## Computed maximum atomic spin moment and maximum atomic orbital moment for point defects in crystals that contain tellurium

We calculated the maximum atomic spin moment and maximum atomic orbital moment of 6 point defects in crystals that contain tellurium. The method was PBEsol+SOC. The calculations ran in VASP. The structures used here come from an earlier relaxation with r2SCAN.

| crystal | crystal structure | defect | max. spin moment of an atom (μB) | max. orbital moment of an atom (μB) |
|---|---|---|---|---|
| GeTe | R3m | Ti-doped, cell of 32 atoms | 1.4 | 0.051 |
| MgMnTeO6 | P312 | Mn interstitial, cell of 28 atoms | 2.6 | 0.021 |
| CdTe | zinc blende | Fe-doped, cell of 32 atoms | 3.2 | 0.131 |
| MgTe | wurtzite | Mo-doped, cell of 48 atoms | 2.9 | 0.021 |
| Mg2AlAgTe4 | I-42m | Ti-doped, cell of 40 atoms | 0.9 | 0.023 |
| HgTe | P3_221 | V-doped, cell of 24 atoms | 2.5 | 0.050 |

In this table the maximum atomic orbital moment and the maximum atomic spin moment show no clear relation. Averaged over the 3 crystals that contain magnesium, the maximum atomic orbital moment is 0.022 μB. Averaged over the others, it is 0.077 μB.